This table records the density and lattice parameter a calculated for 6 crystals of the CsCl type. UPET was used with PET-OMat-S throughout. The column of mean atomic mass was derived from the formulas alone.

```
crystal  density (g/cm³)  a (Å)  mean atomic mass (u)
SiSn                5.66  3.505                  73.4
YHg                 9.30  3.725                 144.7
HfIn               11.06  3.532                 146.7
PtGe               13.63  3.195                 133.9
PtMo               15.07  3.177                 145.5
HfPt               16.85  3.327                 186.8
```

The lattice parameter a ranged from 3.177 Å for PtMo to 3.725 Å for YHg. In most cases, a higher density went with a smaller lattice parameter a. YHg and SiSn went against this. With a density of 9.30 g/cm³, YHg exceeded SiSn, at 5.66 g/cm³, yet the lattice parameter a of YHg was 3.725 Å and thus larger than the 3.505 Å of SiSn. Of the crystals in the table, 3 contain platinum. Their lattice parameter a averaged 3.233 Å, whereas the others averaged 3.587 Å.